### Outward shift of the neighbours and maximum shift of a host atom of point defects in crystals that contain arsenic

The table lists the outward shift of the neighbours and maximum shift of a host atom of 10 point defects in crystals that contain arsenic, all calculated with GFN1-xTB in tblite.

```
crystal      crystal structure                                                                                      defect  mean outward shift of neighbours (Å)  max. shift of a host atom (Å)
Al4Ga4As3P5                 Cm                                            As-on-P antisite (site 1 of 5), cell of 32 atoms                                  0.04                           0.05
GaAs                 NiAs type                                                                Ga vacancy, cell of 35 atoms                                  0.07                           0.27
Ga4As3P                   Amm2  P-on-Ga antisite (next to 4 As), −1.5% biaxial strain in the (001) plane, cell of 48 atoms                                  0.06                           0.18
Al4Ga3AsP6                 R3m                                  Al-on-Ga antisite (next to 1 As and 3 P), cell of 42 atoms                                 -0.06                           0.06
Al2GaAs3                    Cc                                                         Al-on-Ga antisite, cell of 36 atoms                                 -0.07                           0.07
Al2AsP                      Pm                                                   P vacancy (site 1 of 3), cell of 23 atoms                                 -0.42                           0.78
AlIn4As2P3                 R3m                                                  P vacancy (next to 4 In), cell of 29 atoms                                 -0.49                           0.83
Al2Ga4As5N                  Pm                                                  As vacancy (site 2 of 5), cell of 23 atoms                                 -0.11                           0.73
GaAlAs2                     C2                                                  Ga vacancy (site 2 of 2), cell of 35 atoms                                 -0.23                           0.28
Ga2AsP                     R3m                                                          As-on-P antisite, cell of 28 atoms                                  0.04                           0.04
```

Of the crystals in the table, the Ga vacancy in GaAs has the largest outward shift of the neighbours, at 0.07 Å, and the P vacancy in AlIn4As2P3 the smallest, at -0.49 Å. On the whole, the outward shift of the neighbours is smaller where the maximum shift of a host atom is larger. A departure from this is found for the Ga vacancy in GaAs and the Al-on-Ga antisite in Al4Ga3AsP6. Although the maximum shift of a host atom of the Ga vacancy in GaAs is larger (0.27 Å versus 0.06 Å), its outward shift of the neighbours is larger (0.07 Å versus -0.06 Å). Dividing the table by whether the crystals contain aluminium gives a mean outward shift of the neighbours of -0.19 Å for the 7 that do and 0.06 Å for those that do not.